# Crystals that contain thallium compared by net spin moment per atom, density and volume per atom

This entry covers 7 crystals that contain thallium. Their net spin moment per atom, density and volume per atom were calculated with PBEsol, using VASP. Unlike the other columns, the mean atomic mass follows directly from the formula.

```
crystal,net moment per atom (μB),density (g/cm³),mean atomic mass (u),volume per atom (Å³)
GdZnTl (P6_3/mmc),2.451,10.477,142.3,22.558
Mn3TlAuO8 (Cm),0.645,7.772,53.4,11.408
ErTl3 (Cu3Au type),0.621,12.508,195.1,25.901
Tl2Fe2Ni2Te3S (C2),0.459,8.194,105.3,21.334
RbTlNiF4 (I4mm),0.286,6.231,60.6,16.163
CeTl3F6 (Fm-3m),0.077,6.434,86.7,22.381
MnTlF3 (cubic perovskite),0.000,7.052,63.3,14.897
```

The mean atomic mass and the volume per atom tend to rise together. Some crystals do not follow this. Tl2Fe2Ni2Te3S and CeTl3F6 do not fit the tendency. The mean atomic mass is 105.3 u for Tl2Fe2Ni2Te3S and 86.7 u for CeTl3F6. The volume per atom is 21.334 Å³ for Tl2Fe2Ni2Te3S and 22.381 Å³ for CeTl3F6, so the volume per atom of Tl2Fe2Ni2Te3S is smaller. The volume per atom ranges from 11.408 Å³ for Mn3TlAuO8 to 25.901 Å³ for ErTl3.

These results do not settle whether each crystal can be made. Some are purely theoretical.